Density of states near the Fermi level and maximum atomic spin moment across crystals that contain palladium

Calculated density of states near the Fermi level and maximum atomic spin moment for 9 crystals that contain palladium. Method: optB88-vdW. Code: VASP 6.6.1. Geometry came from an earlier relaxation with PBEsol, not with the method used here. Not computed: mean atomic mass. It is fixed by the formula.

```
crystal      structure  mean atomic mass (u)  DOS within 0.2 eV of the Fermi level (states/eV per atom)  max. spin moment of an atom (μB)
NiPd         CsCl type                    83                                                        1.6                              0.00
NiPd              R-3m                    83                                                        1.6                              0.78
MnCo2Pd         P2_1/m                    70                                                        1.5                              1.34
Co2NiPd         P2_1/m                    71                                                        1.1                              1.73
Co2PdPt         P2_1/m                   105                                                        1.1                              1.81
CoPd           WC type                    83                                                        1.0                              1.85
FeCo2Pd         P2_1/m                    70                                                        1.1                              2.57
Fe2CoNi4Pd        Pmmm                    64                                                        0.7                              2.81
MnFe2Pd5Pt2       P4mm                   109                                                        1.0                              3.70
```

Maximum atomic spin moment runs from 0.00 μB for NiPd (CsCl type) up to 3.70 μB for MnFe2Pd5Pt2. As density of states near the Fermi level goes up, maximum atomic spin moment mostly goes down. A few rows do not fit. Not all pairs follow. For FeCo2Pd, density of states near the Fermi level is 1.1 states/eV per atom and maximum atomic spin moment is 2.57 μB. For CoPd, density of states near the Fermi level is 1.0 states/eV per atom and maximum atomic spin moment is 1.85 μB. So the higher density of states near the Fermi level comes with the larger maximum atomic spin moment here. Mean maximum atomic spin moment for the 3 crystals that contain iron: 3.03 μB. For the rest: 1.25 μB.